Calculations with LDA (VWN) in FLEUR provided the band gaps of the 16 crystals that contain hafnium listed here. Structural relaxation was done separately, with r2SCAN+D3(BJ), before these calculations. The mean atomic mass is not a calculated result but follows directly from the formula.

| crystal | mean atomic mass (u) | band gap (eV) |
|---|---|---|
| HfTe2 (CdI2 type) | 144.6 | 0.00 |
| HfPtTe4 (P2/m) | 147.3 | 0.00 |
| HfTeSe (P3m1) | 128.4 | 0.00 |
| HfSnSe2S2 (P2/m) | 86.5 | 0.00 |
| Hf2CS2 (I4/mmm) | 86.6 | 0.00 |
| HfS2 (Fd-3m) | 80.9 | 0.39 |
| HfPtSe2S2 (P3m1) | 99.3 | 0.39 |
| Zr2HfSe3S3 (P3m1) | 77.1 | 0.50 |
| Hf2Sn2SeS7 (P3m1) | 74.8 | 0.60 |
| HfSeS (P3m1) | 96.5 | 0.61 |
| HfPtS4 (P3m1) | 83.6 | 0.62 |
| HfS2 (R-3m) | 80.9 | 0.80 |
| ZrHfS4 (P3m1) | 66.3 | 0.84 |
| HfS2 (CdI2 type) | 80.9 | 0.86 |
| HfS2 (P2_1/m) | 80.9 | 0.93 |
| HfSnS4 (P3m1) | 70.9 | 1.00 |

The mean atomic mass and the band gap tend to run in opposite directions: a higher mean atomic mass usually comes with a smaller band gap. HfSeS and HfS2 (Fd-3m) run against this tendency. The mean atomic mass is 96.5 u for HfSeS and 80.9 u for HfS2 (Fd-3m), but the band gap of HfSeS, 0.61 eV, is larger than that of HfS2 (Fd-3m), 0.39 eV. A mean band gap of 0.58 eV is found for the 13 crystals that contain sulfur, against 0.00 eV for the remaining ones. Band gaps calculated with LDA (VWN) are usually smaller than measured ones.